This report covers 12 crystals that contain iridium. For each of them I calculated the net spin moment per atom and density of states near the Fermi level with LDA in SIESTA 5.4.2, and the table gives the values.

| crystal | structure | net moment per atom (μB) | DOS within 0.2 eV of the Fermi level (states/eV per atom) |
|---|---|---|---|
| Co3IrSi4 | Pm | 0.0 | 0.5 |
| Co3Ir3W2 | Amm2 | 0.0 | 0.8 |
| Co4Ni2Ir | Cm | 1.0 | 1.3 |
| Co4NiCu2Ir | P2/m | 0.8 | 1.3 |
| CdCoIrSi | P4mm | 0.0 | 0.5 |
| CoCuAgIr | P3m1 | 0.5 | 1.0 |
| Al2CoIr | P4/mmm | 0.0 | 0.4 |
| AlCoCuIr | P3m1 | 0.2 | 0.9 |
| CrIr3 | Cu3Au type | 0.3 | 0.7 |
| Co5Ir | C2/m | 1.0 | 1.5 |
| Ba2SrIrO6 | Fm-3m | 0.2 | 0.6 |
| CoNiCuIr | P3m1 | 0.6 | 1.2 |

Among these results, Al2CoIr has the lowest density of states near the Fermi level (0.4 states/eV per atom) and Co5Ir the highest density of states near the Fermi level (1.5 states/eV per atom). On the whole, a higher density of states near the Fermi level is mostly found in the crystals whose net spin moment per atom is larger.

The trend does not hold for Ba2SrIrO6 and Co3Ir3W2. Although the net spin moment per atom of Ba2SrIrO6 is larger (0.2 μB compared with 0.0 μB), its density of states near the Fermi level of 0.6 states/eV per atom is lower than the 0.8 states/eV per atom of Co3Ir3W2. The 3 crystals that contain nickel have a mean density of states near the Fermi level of 1.3 states/eV per atom, while the others average 0.8 states/eV per atom.